The table below collects the density and effective electron mass for 8 crystals of four elements, computed with LDA in GPAW. Whether all of these crystals can be made is not something these calculations show, and some are known only on paper.

| crystal | structure | density (g/cm³) | electron mass (mₑ) |
|---|---|---|---|
| SiGeSn2O8 | I-4 | 6.59 | 0.23 |
| NaLaSn2O6 | Fm-3m | 6.53 | 0.24 |
| Cs2SnPbI6 | Pmc2_1 | 5.53 | 0.47 |
| SiGeSnO6 | P2 | 3.43 | 0.48 |
| GaBiSO6 | P312 | 6.79 | 0.71 |
| LaLuV2O8 | I-4m2 | 5.65 | 1.07 |
| Lu2VAsO8 | I-4m2 | 6.82 | 1.98 |
| Sc2TaNbO8 | P-1 | 6.11 | 2.09 |

Of all the crystals here, Lu2VAsO8 gives the highest density, 6.82 g/cm³, and SiGeSnO6 the lowest density, 3.43 g/cm³. Here the effective electron mass doesn't say much about the density, and the two don't line up in any clear way.